Calculated values, CHGNet 0.3.0 in the chgnet package: density and lattice parameter a for 11 crystals of space group Fd-3m that contain oxygen, one row per crystal. The mean atomic mass is not a result of the calculations. It follows from the formula.

| crystal | density (g/cm³) | mean atomic mass (u) | a (Å) |
|---|---|---|---|
| Ta2Cd2O7 | 7.969 | 63.5 | 10.5213 |
| Ru3O4 | 7.712 | 52.5 | 8.5842 |
| Ca2Ta2O7 | 6.283 | 50.4 | 10.5415 |
| La2Ti2O7 | 5.597 | 44.1 | 10.4842 |
| Ga3O4 | 5.723 | 39.0 | 8.5912 |
| Cu3O4 | 5.888 | 36.4 | 8.3129 |
| RbAlO2 | 3.604 | 36.1 | 8.1052 |
| Fe3O4 | 4.950 | 33.1 | 8.5332 |
| CuO2 | 4.478 | 31.8 | 8.2759 |
| KAlO2 | 2.482 | 24.5 | 8.0667 |
| SiO2 | 1.923 | 20.0 | 7.4601 |

Crystals with a higher mean atomic mass mostly have a larger lattice parameter a as well, though not in every case. Ru3O4 and La2Ti2O7 do not fit the trend: mean atomic mass 52.5 u against 44.1 u, yet lattice parameter an 8.5842 Å against 10.4842 Å, so the lattice parameter a of Ru3O4 is smaller. Of all rows, Ca2Ta2O7 shows the largest lattice parameter a, at 10.5415 Å. The smallest lattice parameter a belongs to SiO2, at 7.4601 Å.